Table of elastic constant C13, mean nearest-neighbour distance and phonon-limited resistivity at 300 K for crystals that contain niobium

Unnamed-code calculations with PBEsol gave the elastic constant C13, mean nearest-neighbour distance and phonon-limited resistivity at 300 K of the 8 crystals that contain niobium tabulated below.

| crystal | C13 (GPa) | mean nearest-neighbour distance (Å) | resistivity from phonons at 300 K (μΩ cm) |
|---|---|---|---|
| ZrNb2WN4 (P3m1) | 200 | 2.17 | 75 |
| HfNbN (P3m1) | 127 | 2.20 | 34 |
| Zr2TaNbN4 (P-6m2) | 168 | 2.21 | 25 |
| ZrNbCN (P3m1) | 148 | 2.23 | 21 |
| Nb5C2N3 (P-6m2) | 130 | 2.22 | 19 |
| TiTaNb2C4 (I-4m2) | 117 | 2.19 | 18 |
| HfNbCN (P4/mmm) | 121 | 2.23 | 17 |
| BaNaNb2O6 (P4/mmm) | 88 | 2.17 | 14 |

The highest elastic constant C13 belongs to ZrNb2WN4 (200 GPa), the lowest elastic constant C13 to BaNaNb2O6 (88 GPa). Where the elastic constant C13 is higher, the phonon-limited resistivity at 300 K is mostly higher as well. Against this, ZrNbCN has a higher elastic constant C13 than HfNbN (148 GPa against 127 GPa) but a lower phonon-limited resistivity at 300 K (21 μΩ cm against 34 μΩ cm). Crystals that contain zirconium (3 in the table) average 172 GPa in elastic constant C13, the remaining ones 117 GPa.